This table lists the substitution energy, distance to the site's neighbours, density of states near the Fermi level and change in volume per atom of 10 point defects in crystals that contain tellurium, which I calculated with r2SCAN in the unnamed plane-wave code.

```
crystal,crystal structure,defect,substitution energy (eV),mean distance to neighbours (Å),DOS within 0.4 eV of the Fermi level (states/eV per atom),change in volume (%)
CdCu2SnTe2Se2,Fmm2,"As-doped, cell of 32 atoms",0.6,2.4671,0.277,-1.523
GaTe,rock salt,"Se-doped, cell of 32 atoms",-0.2,2.8342,0.370,-1.147
LaTe,rock salt,"Y-doped, cell of 32 atoms",0.7,3.1526,0.681,-0.888
ZrTe,WC type,"Se-doped, cell of 36 atoms",-0.7,2.8430,0.223,-0.897
NaSc2AgTe4,P4/mmm,"Br-doped, cell of 32 atoms",-0.3,3.0912,0.254,-0.094
PdTe,NiAs type,"Br-doped, cell of 32 atoms",0.1,2.9198,0.517,-0.041
Hf5Te4,I4/m,"Cl-doped, cell of 27 atoms",0.6,2.8064,0.516,-1.465
Cd4TeS3,R-3m,"Al-doped, cell of 32 atoms",-0.3,2.5345,0.095,-0.325
Pt3Te4,R-3m,"S-doped, cell of 28 atoms",0.3,2.4960,0.318,-1.204
Ag3BiTe4,C2/m,"S-doped, cell of 24 atoms",0.0,2.8515,0.410,-2.481
```

Crystals with a higher density of states near the Fermi level mostly have a higher substitution energy as well. Compare S-doped Ag3BiTe4 with As-doped CdCu2SnTe2Se2. With 0.410 states/eV per atom against 0.277 states/eV per atom, S-doped Ag3BiTe4 has a higher density of states near the Fermi level, yet its substitution energy of 0.0 eV is lower than the 0.6 eV of As-doped CdCu2SnTe2Se2. I find the highest substitution energy for Y-doped LaTe (0.7 eV) and the lowest substitution energy for Se-doped ZrTe (−0.7 eV). All defects I list are neutral. Their energies assume that atoms are exchanged with the pure elements.